## Band gap and effective electron mass for crystals that contain tin

For 6 crystals that contain tin, the band gap and effective electron mass were calculated in GPAW 26.7.0 with RPBE. The results are tabulated here. The structures used here were first relaxed with PBEsol. Mean atomic mass: from the formula, not computed.

| crystal | structure | mean atomic mass (u) | band gap (eV) | electron mass (mₑ) |
|---|---|---|---|---|
| ZnSnP2 | I-42d | 61.5 | 1.0 | 0.1 |
| GeSnO4 | P-42_1m | 42.6 | 1.1 | 0.2 |
| Mg4SiGeSn2N8 | P1 | 34.2 | 1.9 | 0.2 |
| SiGeSnN4 | I2_12_12_1 | 39.4 | 1.7 | 0.2 |
| ZrHf2SnO8 | Pmm2 | 57.9 | 3.0 | 0.5 |
| SnSiO4 | C2 | 35.1 | 3.1 | 0.7 |

In most cases, the band gap is larger where the effective electron mass is larger. For SnSiO4 the band gap is 3.1 eV, the largest band gap listed. For ZnSnP2 it is 1.0 eV, the smallest band gap listed. Of the listed crystals, 3 contain oxygen. Their mean band gap is 2.4 eV, against 1.5 eV for the remainder.